**Crystals of space group Pm-3m: Grüneisen parameter, transverse speed of sound and Young's modulus**

This table covers 7 crystals of space group Pm-3m. Their Grüneisen parameter, transverse speed of sound and Young's modulus were calculated with PET-OMAD-S using UPET 0.3.1.

| crystal | Grüneisen parameter at 300 K | transverse speed of sound (km/s) | Young's modulus (GPa) |
|---|---|---|---|
| K4HF3 | 1.70 | 2.61 | 39.35 |
| Y3ScSb4 | 1.39 | 2.40 | 86.84 |
| Ca4SeS3 | 1.56 | 3.57 | 94.49 |
| Sc4AsP3 | 1.62 | 3.80 | 138.42 |
| Sc3GaO | 1.76 | 3.71 | 159.17 |
| Ca3CdO4 | 1.65 | 3.88 | 173.24 |
| Mg3CdO4 | 1.93 | 4.27 | 222.95 |

- The Young's modulus ranges from 39.35 GPa for K4HF3 to 222.95 GPa for Mg3CdO4.
- A higher transverse speed of sound goes, on the whole, with a higher Young's modulus.
- K4HF3 runs against this tendency: its transverse speed of sound of 2.61 km/s is higher than that of Y3ScSb4 (2.40 km/s), yet its Young's modulus, 39.35 GPa, is lower than the 86.84 GPa of Y3ScSb4.